### Results for crystals of space group P3m1 that contain sulfur: net spin moments per atom

This page gives calculated net spin moments per atom for 8 crystals of space group P3m1 that contain sulfur. The calculations were done in VASP at the r2SCAN+rVV10 level. We relaxed the structures with PBE+D3(BJ) first and then ran the calculations on them. Keep in mind that the mean atomic mass is worked out from the formula alone.

```
crystal    mean atomic mass (u)  net moment per atom (μB)
ReMoSe3S                     92                     0.147
VMoTe2SeS                    86                     0.160
V2Te2SeS                     78                     0.319
VWTeS3                       76                     0.148
VWSe2S2                      76                     0.158
VMoSe3S                      69                     0.163
ZrV2Se5S                     69                     0.235
VSn3SeS7                     59                     0.085
```

In terms of net spin moment per atom, VSn3SeS7 sits at the low end with 0.085 μB and V2Te2SeS at the high end with 0.319 μB. Sorting by mean atomic mass does not bring the net spin moment per atom into any recognisable order.